**Table: band gap, density of states near the Fermi level and mean nearest-neighbour distance of sheets that contain tin**

Below are the band gap, density of states near the Fermi level and mean nearest-neighbour distance of 11 sheets that contain tin. None of these values is measured: each was calculated with rev-vdW-DF2, using VASP.

```
crystal             form  band gap (eV)  DOS within 0.2 eV of the Fermi level (states/eV per atom)  mean nearest-neighbour distance (Å)
GeSnPbTe4       2 layers          0.000                                                      0.584                               2.9845
SrSnTeSe2   single layer          0.000                                                      1.027                               2.9156
SnPbTeSe2   single layer          0.000                                                      0.449                               2.8456
ZrSnSe4         2 layers          0.000                                                      0.241                               2.7020
Cd2Sn2TeS3  single layer          0.000                                                      0.201                               2.6982
HfSnTe2S2   single layer          0.000                                                      0.152                               2.6678
TiSnTe2Se2      2 layers          0.000                                                      0.419                               2.6653
TaSnSeS3    single layer          0.000                                                      0.391                               2.4931
Si3SnPbC3   single layer          0.000                                                      0.233                               2.0620
Si4Ge2SnC3  single layer          0.000                                                      0.180                               2.0363
Si4SnPbC4   single layer          0.000                                                      0.178                               2.0281
```

On the whole, the density of states near the Fermi level is higher where the mean nearest-neighbour distance is larger. Compare Cd2Sn2TeS3 with TaSnSeS3: Cd2Sn2TeS3 has the larger mean nearest-neighbour distance (2.6982 Å against 2.4931 Å) but the lower density of states near the Fermi level (0.201 states/eV per atom against 0.391 states/eV per atom).